Listed below are 8 crystals of space group P4/mmm together with their minimum direct gaps, as calculated with PBEsol in ABINIT. The crystal structures had been relaxed beforehand with PBE. The mean atomic mass is included for reference. It comes from the formula, not from the calculations.

```
crystal	minimum direct gap (eV)	mean atomic mass (u)
SnPb3Te4	0.4	156.3
Sr2ZrTiO6	2.4	41.0
Ba2HfTiO6	2.0	59.7
Sr3HfTi2O9	2.1	45.4
HfSn2Pb3O9	2.1	78.8
BaZr2PbO6	3.3	62.3
NbAlPb2O6	0.9	63.0
HfPbSO2	1.5	89.9
```

The minimum direct gap and the mean atomic mass broadly run against each other: where the minimum direct gap is larger, the mean atomic mass is usually lower. Compare BaZr2PbO6 with Sr3HfTi2O9. Although BaZr2PbO6 has the larger minimum direct gap (3.3 eV versus 2.1 eV), its mean atomic mass of 62.3 u is higher than that of Sr3HfTi2O9, which is 45.4 u. The minimum direct gap is largest for BaZr2PbO6 (3.3 eV) and smallest for SnPb3Te4 (0.4 eV).